Lattice parameter a and formation energy of crystals of space group Imma that contain fluorine

Using PBE+U in VASP, we obtained the lattice parameter a and formation energy of 13 crystals of space group Imma that contain fluorine. The table shows them.

| crystal | a (Å) | formation energy (eV/atom) |
|---|---|---|
| K2CaFeF7 | 7.950 | -3.29 |
| RbAlNiF6 | 7.112 | -3.24 |
| Na2VCdF7 | 7.704 | -2.94 |
| Na2InFeF7 | 7.559 | -2.85 |
| RbMnTlF6 | 7.760 | -2.64 |
| VTl2CoF7 | 7.814 | -2.58 |
| RbCo2F6 | 7.362 | -2.50 |
| KZnNi2F7 | 7.115 | -2.50 |
| KNiCuF5 | 6.073 | -2.35 |
| CsNiPdF5 | 6.666 | -2.26 |
| VInCu2F7 | 7.990 | -2.19 |
| CdFeAg2F7 | 7.806 | -2.08 |
| FeNiAg2F7 | 7.529 | -2.06 |

The largest lattice parameter a in the table belongs to VInCu2F7 (7.990 Å). The smallest lattice parameter a belongs to KNiCuF5 (6.073 Å). Here, knowing the lattice parameter a says little about the formation energy. The 5 crystals that contain nickel have a mean lattice parameter a of 6.899 Å. The others have a mean of 7.743 Å.